Computed maximum zone-centre phonon frequency without LO shift, elastic constant C13 and lattice parameter a of crystals with the wurtzite structure

We calculated the maximum zone-centre phonon frequency without LO shift, elastic constant C13 and lattice parameter a of 7 crystals with the wurtzite structure with PET-OMAD-S+D3(BJ) in UPET, and the table collects the results.

| crystal | max. phonon at Γ, no LO shift (cm⁻¹) | C13 (GPa) | a (Å) |
|---|---|---|---|
| InSb | 182.4 | 26 | 4.54 |
| InAs | 218.7 | 35 | 4.25 |
| AlAs | 365.0 | 35 | 3.97 |
| CdSe | 195.4 | 42 | 4.25 |
| InP | 337.0 | 42 | 4.11 |
| InN | 571.1 | 96 | 3.52 |
| AlN | 727.2 | 102 | 3.10 |

A higher elastic constant C13 tends to go with a smaller lattice parameter a in this table. CdSe and AlAs go against this tendency: CdSe has the higher elastic constant C13 (42 GPa against 35 GPa), yet its lattice parameter a, 4.25 Å, is larger than that of AlAs, 3.97 Å. The highest elastic constant C13 belongs to AlN, at 102 GPa. The lowest belongs to InSb, at 26 GPa.